# Calculated volume per atom and density of crystals of two elements

Using VASP at the PBE level, we obtain the volume per atom and density of 6 crystals of two elements, listed in the table. We compute the mean atomic mass from the formula rather than from the simulations.

| crystal | structure | mean atomic mass (u) | volume per atom (Å³) | density (g/cm³) |
|---|---|---|---|---|
| Si3B2 | P-3m1 | 21.18 | 12.2 | 2.89 |
| Cs3Ru | Cu3Au type | 124.95 | 45.7 | 4.54 |
| Tl3Ru | Cu3Au type | 178.55 | 23.3 | 12.74 |
| MoS3 | ReO3 type | 48.03 | 26.1 | 3.06 |
| FeBr4 | I-43m | 75.09 | 43.5 | 2.87 |
| PbB2 | P6/mmm | 76.27 | 14.1 | 8.99 |

The density is highest for Tl3Ru, at 12.74 g/cm³, and lowest for FeBr4, at 2.87 g/cm³. Crystals with a higher density mostly have a higher mean atomic mass as well. A case that does not fit is the comparison of Si3B2 (density 2.89 g/cm³, mean atomic mass 21.18 u) with FeBr4 (density 2.87 g/cm³, mean atomic mass 75.09 u), where the higher density is accompanied by a lower mean atomic mass. Density equals the mean atomic mass divided by the volume per atom. With the mass in u and the volume in Å³, multiplying by 1.6605 gives g/cm³.